Crystals of the Cu3Au type: computed density of states near the Fermi level, lattice parameter a and Fermi velocity

We calculated the density of states near the Fermi level, lattice parameter a and Fermi velocity of 10 crystals of the Cu3Au type. The method was PBE, and the program was GPAW 26.7.0. The results are in the table.

```json
[
  {"crystal": "Sc3In", "DOS within 0.2 eV of the Fermi level (states/eV per atom)": 1.87, "a (Å)": 4.5226, "mean Fermi velocity (×10⁵ m/s)": 1.69},
  {"crystal": "Fe3Si", "DOS within 0.2 eV of the Fermi level (states/eV per atom)": 0.74, "a (Å)": 3.5833, "mean Fermi velocity (×10⁵ m/s)": 2.43},
  {"crystal": "Fe3Ge", "DOS within 0.2 eV of the Fermi level (states/eV per atom)": 0.73, "a (Å)": 3.6472, "mean Fermi velocity (×10⁵ m/s)": 2.57},
  {"crystal": "Fe3Sn", "DOS within 0.2 eV of the Fermi level (states/eV per atom)": 0.78, "a (Å)": 3.8153, "mean Fermi velocity (×10⁵ m/s)": 3.03},
  {"crystal": "GaPd3", "DOS within 0.2 eV of the Fermi level (states/eV per atom)": 0.90, "a (Å)": 3.9214, "mean Fermi velocity (×10⁵ m/s)": 3.14},
  {"crystal": "Ir3W", "DOS within 0.2 eV of the Fermi level (states/eV per atom)": 0.70, "a (Å)": 3.8907, "mean Fermi velocity (×10⁵ m/s)": 4.57},
  {"crystal": "TiAl3", "DOS within 0.2 eV of the Fermi level (states/eV per atom)": 0.59, "a (Å)": 3.9807, "mean Fermi velocity (×10⁵ m/s)": 5.17},
  {"crystal": "Al3Ni", "DOS within 0.2 eV of the Fermi level (states/eV per atom)": 0.49, "a (Å)": 3.8475, "mean Fermi velocity (×10⁵ m/s)": 6.92},
  {"crystal": "AlAg3", "DOS within 0.2 eV of the Fermi level (states/eV per atom)": 0.30, "a (Å)": 4.0929, "mean Fermi velocity (×10⁵ m/s)": 11.76},
  {"crystal": "MgAg3", "DOS within 0.2 eV of the Fermi level (states/eV per atom)": 0.30, "a (Å)": 4.1602, "mean Fermi velocity (×10⁵ m/s)": 11.96}
]
```

- A higher Fermi velocity generally went with a lower density of states near the Fermi level. This was a tendency, not a strict rule.
- Compare GaPd3 with Fe3Si. The Fermi velocity of GaPd3 was 3.14 ×10⁵ m/s, that of Fe3Si was 2.43 ×10⁵ m/s. The density of states near the Fermi level came to 0.90 states/eV per atom and 0.74 states/eV per atom. So the density of states near the Fermi level of GaPd3 was higher, against the tendency.
- The 3 crystals that contain aluminium had a mean density of states near the Fermi level of 0.46 states/eV per atom. The others averaged 0.86 states/eV per atom.